The table below lists the density, shear modulus, transverse speed of sound and maximum zone-centre phonon frequency without LO shift of 8 crystals of space group Immm, all calculated with MACE-MPA-0 in MACE 0.3.16.

| crystal | density (g/cm³) | shear modulus (GPa) | transverse speed of sound (km/s) | max. phonon at Γ, no LO shift (cm⁻¹) |
|---|---|---|---|---|
| Ba2Sn3 | 5.799 | 13.10 | 1.50 | 112 |
| SnPb2TeSe2 | 7.288 | 19.02 | 1.62 | 121 |
| K2MgO2 | 2.392 | 11.79 | 2.22 | 457 |
| Co4Rh | 9.543 | 105.85 | 3.33 | 217 |
| Hf2GeSnO8 | 7.836 | 93.56 | 3.46 | 751 |
| Y2TaNbO8 | 5.866 | 72.06 | 3.50 | 758 |
| SiSn3O8 | 6.229 | 90.55 | 3.81 | 772 |
| Zr3V2N5 | 6.685 | 109.05 | 4.04 | 543 |

The highest density in the table belongs to Co4Rh, at 9.543 g/cm³, and the lowest to K2MgO2, at 2.392 g/cm³. As a general tendency, where the shear modulus is higher, the density is higher too. This does not hold for every pair. Although the shear modulus of SiSn3O8 (90.55 GPa) is higher than that of SnPb2TeSe2 (19.02 GPa), the density of SiSn3O8 is lower: 6.229 g/cm³ against 7.288 g/cm³. Comparing Zr3V2N5 with Hf2GeSnO8 gives another exception. Although Zr3V2N5 has the higher shear modulus, at 109.05 GPa against 93.56 GPa, its density of 6.685 g/cm³ is lower than the 7.836 g/cm³ found for Hf2GeSnO8. Of the crystals listed, 4 contain oxygen. Their mean density is 5.581 g/cm³, against 7.329 g/cm³ for the others.